# Calculated values: mean nearest-neighbour distance and formation energy of crystals of four elements

The following 8 crystals of four elements are shown with mean nearest-neighbour distance and formation energy. The calculations used PBEsol and were run in VASP 6.6.1.

\begin{tabular}{lrr}
\hline
crystal & mean nearest-neighbour distance (Å) & formation energy (eV/atom) \\
\hline
MgAl4CoO8 (F-43m) & 1.921 & -2.77 \\
NbV2WO8 (Imm2) & 1.950 & -2.42 \\
Cr4FeRu3N2 (I4/mmm) & 2.033 & -0.14 \\
SrNbNO2 (P4mm) & 2.059 & -2.40 \\
KRu2BiO6 (P4/mmm) & 2.087 & -1.19 \\
Zr4Ni4Si3Ge (Pm) & 2.470 & -0.95 \\
NbPdW2Si5 (Cm) & 2.580 & -0.35 \\
MnAl2ReSn2 (P-4m2) & 2.644 & -0.03 \\
\hline
\end{tabular}

The formation energy ranges from -2.77 eV/atom for MgAl4CoO8 to -0.03 eV/atom for MnAl2ReSn2. In general, the higher the formation energy, the larger the mean nearest-neighbour distance. Compare Cr4FeRu3N2 and KRu2BiO6. The formation energy is higher for Cr4FeRu3N2 (-0.14 eV/atom) than for KRu2BiO6 (-1.19 eV/atom). The mean nearest-neighbour distance is smaller for Cr4FeRu3N2 (2.033 Å) than for KRu2BiO6 (2.087 Å).